Summary of computed mean nearest-neighbour distance, band gap and formation energy for crystals that contain gallium

For 13 crystals that contain gallium, the mean nearest-neighbour distance, band gap and formation energy were calculated with LDA using VASP. The results are given in the table below. Unlike the other columns, the mean atomic mass was derived from the chemical formula rather than from the calculations.

| crystal | mean nearest-neighbour distance (Å) | band gap (eV) | mean atomic mass (u) | formation energy (eV/atom) |
|---|---|---|---|---|
| Al2Ga3In3Sb8 (Cm) | 2.6673 | 0.0 | 98.85 | -0.0971 |
| GaAsO4 (P3_121) | 1.7177 | 3.3 | 34.77 | -1.7772 |
| GaCu3N (Pm-3m) | 2.0981 | 0.0 | 54.87 | 0.1944 |
| GaInNi4 (P-6m2) | 2.3802 | 0.0 | 69.89 | -0.1893 |
| AlGa3O6 (R3) | 1.8925 | 3.6 | 33.21 | -2.5543 |
| AlGa4In3P8 (R3m) | 2.3716 | 1.0 | 56.13 | -0.3277 |
| MgAl3GaCdO8 (R3m) | 1.9329 | 3.3 | 29.67 | -2.8953 |
| GaB3As4 (R3m) | 2.0945 | 0.0 | 50.23 | 0.0544 |
| Ga2In2SbAs3 (Pmm2) | 2.5220 | 0.0 | 89.45 | -0.1853 |
| GaHg3N (Pm-3m) | 2.5166 | 0.0 | 137.10 | 0.7365 |
| La2TiGaO6 (P4/mmm) | 2.0794 | 0.0 | 49.14 | -3.3366 |
| Mn3GaN (Pm-3m) | 1.9993 | 0.0 | 49.71 | -0.5063 |
| Ga4BiSb2P (I-4) | 2.4747 | 0.0 | 95.30 | -0.1135 |

A tendency was seen for the formation energy to be higher in crystals with a higher mean atomic mass. The trend was broken by GaInNi4 and GaB3As4: although the mean atomic mass was higher for GaInNi4 (69.89 u) than for GaB3As4 (50.23 u), the formation energy of GaInNi4 was lower, at -0.1893 eV/atom against 0.0544 eV/atom. A further exception was found for Ga2In2SbAs3 and GaCu3N. Although the mean atomic mass of Ga2In2SbAs3 was higher (89.45 u vs. 54.87 u), its formation energy of -0.1853 eV/atom was lower than the 0.1944 eV/atom of GaCu3N. A similar mean atomic mass did not imply a similar formation energy: La2TiGaO6 (49.14 u) and Mn3GaN (49.71 u) had values of formation energy of -3.3366 eV/atom and -0.5063 eV/atom, respectively. Averaged over the 4 crystals that contain oxygen, the formation energy was -2.6408 eV/atom, whereas the average over the rest was -0.0482 eV/atom. The formation energy was highest for GaHg3N (0.7365 eV/atom) and lowest for La2TiGaO6 (-3.3366 eV/atom).